Calculated values, PBEsol in Quantum ESPRESSO: ionisation energy, electron affinity, surface energy and band gap for 21 films with (11-20) faces, one row per crystal.

\begin{tabular}{lrrrrrr}
\hline
crystal & crystal structure & film & ionisation energy (eV) & electron affinity (eV) & surface energy (J/m²) & band gap (eV) \\
\hline
CaAlAs(11-20) & P3m1 & 7.9 Å & 3.3 & 2.990 & 0.73 & 0.3 \\
Y3Si2I(11-20) & P-3m1 & 4.1 Å & 3.8 & 3.361 & 1.09 & 0.4 \\
K4TeSe(11-20) & R-3m & 8.3 Å & 3.8 & 2.067 & 0.24 & 1.7 \\
GeSn2C(11-20) & R3m & 5.8 Å & 4.4 & 4.212 & 0.41 & 0.2 \\
InBSbN(11-20) & P3m1 & 7.2 Å & 4.4 & 4.191 & 0.39 & 0.2 \\
CdPbTe2(11-20) & R-3m & 8.8 Å & 4.7 & 4.248 & 0.30 & 0.5 \\
HgPbTeS(11-20) & R3m & 7.2 Å & 5.0 & 3.925 & 0.21 & 1.1 \\
GaIn4As2P3(11-20) & R3m & 6.2 Å & 5.1 & 4.673 & 0.64 & 0.5 \\
Al2SbP(11-20) & R3m & 8.2 Å & 5.2 & 4.322 & 0.63 & 0.8 \\
InBSbP(11-20) & P3m1 & 3.9 Å & 5.2 & 4.313 & 0.50 & 0.9 \\
AlAgO2(11-20) & P6\_3/mmc & 4.3 Å & 5.3 & 3.747 & 1.46 & 1.5 \\
GaInN2(11-20) & R3m & 8.4 Å & 5.3 & 4.649 & 1.45 & 0.6 \\
Al4InAs3P2(11-20) & R3m & 6.0 Å & 5.4 & 5.056 & 0.82 & 0.3 \\
GaAlN2(11-20) & P3m1 & 4.7 Å & 5.5 & 3.904 & 2.21 & 1.6 \\
LiScS2(11-20) & P-6m2 & 4.3 Å & 5.6 & 3.576 & 0.42 & 2.0 \\
Cd2AsCl(11-20) & P3m1 & 4.4 Å & 5.6 & 3.827 & 0.14 & 1.8 \\
Zn3Cd2Te2S3(11-20) & R3m & 6.1 Å & 5.6 & 3.762 & 0.27 & 1.9 \\
ZnHgSe2(11-20) & P3m1 & 4.1 Å & 5.8 & 3.817 & 0.19 & 2.0 \\
ZnCdHgS3(11-20) & P3m1 & 4.0 Å & 5.9 & 4.009 & 0.28 & 1.9 \\
Zn5Se2S3(11-20) & R3m & 3.9 Å & 6.0 & 3.210 & 0.36 & 2.8 \\
Be3HgSe2S2(11-20) & R3m & 3.6 Å & 6.2 & 3.606 & 0.20 & 2.6 \\
\hline
\end{tabular}

I see a tendency for the band gap to be larger where the ionisation energy is higher. Al4InAs3P2(11-20) and K4TeSe(11-20) do not fit the trend: ionisation energy 5.4 eV against 3.8 eV, yet band gap 0.3 eV against 1.7 eV, so the band gap of Al4InAs3P2(11-20) is smaller.